The table below gives the formation energy and mean nearest-neighbour distance of 10 crystals that contain oxygen, as calculated with r2SCAN+rVV10 in VASP. The mean atomic mass given in the table is determined by the composition alone and does not derive from the calculations.

\begin{tabular}{lrrrr}
\hline
crystal & structure & mean atomic mass (u) & formation energy (eV/atom) & mean nearest-neighbour distance (Å) \\
\hline
CO2 & fluorite & 14.67 & 2.33 & 1.926 \\
CuO & P4/nmm & 39.77 & -0.59 & 1.929 \\
SnO & rock salt & 67.35 & -0.86 & 2.530 \\
ZnGeO2 & P4mm & 42.50 & -1.15 & 1.999 \\
PdGeO3 & C2/m & 45.41 & -1.25 & 1.830 \\
ZnWPb2O6 & Fm-3m & 75.96 & -1.86 & 2.110 \\
Mn3MoO6 & R-3 & 35.68 & -2.11 & 1.965 \\
Na2NbSbO6 & R-3 & 35.66 & -2.29 & 2.044 \\
ScNbPb2O6 & Pmm2 & 64.83 & -2.60 & 2.041 \\
ZrHfGe2O8 & P422 & 45.25 & -2.91 & 1.853 \\
\hline
\end{tabular}

For the crystals listed, knowledge of the mean atomic mass gives little indication of the formation energy.